# Density and mean nearest-neighbour distance for crystals that contain niobium

This table collects calculated density and mean nearest-neighbour distance for 12 crystals that contain niobium, obtained with LDA as implemented in VASP. Mean atomic masses were obtained from the formulas, not from the calculations.

| crystal | structure | density (g/cm³) | mean atomic mass (u) | mean nearest-neighbour distance (Å) |
|---|---|---|---|---|
| Nb3Sb | Pm-3n | 9.42 | 100.12 | 2.680 |
| Nb3Br8 | R-3m | 5.73 | 83.45 | 2.596 |
| TiNbW2Si4 | Pmm2 | 8.80 | 77.60 | 2.555 |
| TaNb2P3 | Immm | 8.13 | 76.61 | 2.474 |
| NbCo2 | cubic Laves | 9.79 | 70.26 | 2.463 |
| Nb5Si3 | P6_3/mcm | 7.26 | 68.60 | 2.580 |
| TaNb5N6 | P-62m | 9.64 | 60.79 | 2.184 |
| NbVC | P3m1 | 7.17 | 51.95 | 2.065 |
| Ti3Nb2N5 | R-3m | 6.91 | 39.94 | 2.109 |
| LiNb2AgO6 | R3 | 5.84 | 39.66 | 1.966 |
| NbSiC2 | P6_3mc | 5.03 | 36.25 | 1.944 |
| LiNbN2 | R-3m | 4.40 | 31.96 | 1.898 |

For mean nearest-neighbour distance, the extremes are Nb3Sb with 2.680 Å and LiNbN2 with 1.898 Å. In general, a higher mean atomic mass goes with a larger mean nearest-neighbour distance in this table, though not in every case. Compared with Nb5Si3, TaNb2P3 has the higher mean atomic mass (76.61 u against 68.60 u), but its mean nearest-neighbour distance, 2.474 Å, is smaller than the 2.580 Å of Nb5Si3.